Crystals of two elements: density of states near the Fermi level, mean nearest-neighbour distance and bulk modulus

This screening covers 14 crystals of two elements. For each crystal, the density of states near the Fermi level, mean nearest-neighbour distance and bulk modulus were computed at the PBEsol level using VASP 6.6.1.

| crystal | structure | DOS within 0.2 eV of the Fermi level (states/eV per atom) | mean nearest-neighbour distance (Å) | bulk modulus (GPa) |
|---|---|---|---|---|
| GdIn3 | Cu3Au type | 0.55 | 3.24 | 61.31 |
| PtSb | rock salt | 0.47 | 2.73 | 141.72 |
| Al5Cd2 | I4/mmm | 0.37 | 2.87 | 72.16 |
| FePd3 | Pmmm | 0.79 | 2.67 | 199.57 |
| GaSb | Cmcm | 0.35 | 2.84 | 59.15 |
| Ti3Au | Cu3Au type | 1.57 | 2.84 | 147.43 |
| CoRh | WC type | 1.22 | 2.56 | 242.58 |
| Cd7Pb | P4/mmm | 0.37 | 3.09 | 54.95 |
| LaNi2 | cubic Laves | 0.59 | 2.70 | 116.95 |
| La3In | Cu3Au type | 1.30 | 3.51 | 43.32 |
| NiW2 | I4/mmm | 1.34 | 2.64 | 280.31 |
| CuAg | WC type | 0.31 | 2.69 | 135.04 |
| AlSb | rock salt | 0.57 | 2.85 | 68.90 |
| Nb3W5 | R32 | 0.78 | 2.62 | 262.60 |

Crystals with a higher bulk modulus tend to have a smaller mean nearest-neighbour distance. The trend is not strict. Al5Cd2 and GaSb run against this trend. Al5Cd2 has the higher bulk modulus (72.16 GPa against 59.15 GPa). Yet its mean nearest-neighbour distance is larger, at 2.87 Å against 2.84 Å. Of all crystals listed, NiW2 has the highest bulk modulus (280.31 GPa). La3In has the lowest bulk modulus (43.32 GPa).